The table below lists the formation energy and mean nearest-neighbour distance of 8 crystals that contain palladium, all calculated with r2SCAN+rVV10 in the unnamed plane-wave code.

| crystal | structure | formation energy (eV/atom) | mean nearest-neighbour distance (Å) |
|---|---|---|---|
| CuPdSi3Ge | R3m | 0.05 | 2.427 |
| PdIClO8 | R3 | 0.03 | 1.666 |
| CuPdGe4 | R-3m | 0.02 | 2.527 |
| NiCu7Ag2Pd2 | Pmm2 | 0.02 | 2.579 |
| Cu4Pd | I4/m | −0.07 | 2.519 |
| CuPd2Sn | Pmmm | −0.35 | 2.732 |
| Ni2PdRuSi2Ge2 | Pm | −0.43 | 2.347 |
| NbPdSi | P-62m | −0.66 | 2.506 |

The highest formation energy in the table belongs to CuPdSi3Ge (0.05 eV/atom), and the lowest to NbPdSi (−0.66 eV/atom). For these crystals, the mean nearest-neighbour distance and the formation energy appear to vary independently of one another.